### Table of crystals of space group Cmme with computed density, volume per atom and formation energy

Here we have 7 crystals of space group Cmme. Their density, volume per atom and formation energy were computed with LDA, using VASP. The mean atomic mass in the table is not a calculated result: it follows directly from the chemical formula.

```
crystal  density (g/cm³)  volume per atom (Å³)  formation energy (eV/atom)  mean atomic mass (u)
CuAgO               7.40                 14.03                       -0.39                 62.47
AlW                11.42                 15.33                        0.08                105.41
W2Mo               16.68                 15.39                        0.00                154.54
InCuO               6.63                 16.22                       -0.60                 64.79
InCuS               4.67                 24.95                       -0.03                 70.14
InAgS               5.08                 27.76                        0.03                 84.92
InCuSe              5.03                 28.29                        0.14                 85.78
```

The volume per atom runs from 14.03 Å³ for CuAgO up to 28.29 Å³ for InCuSe. For most of these crystals, a larger volume per atom goes along with a lower density. Look at W2Mo and CuAgO to see that the rule is not strict: W2Mo has a larger volume per atom (15.39 Å³ against 14.03 Å³), but a higher density (16.68 g/cm³ against 7.40 g/cm³). W2Mo has more volume per atom than CuAgO, yet it is denser. That is because its atoms are heavier on average: 154.54 u compared with 62.47 u. Look at InCuO 16.22 Å³, InCuS 24.95 Å³, InCuSe 28.29 Å³: a single element moves down its group, and the volume per atom goes up every time.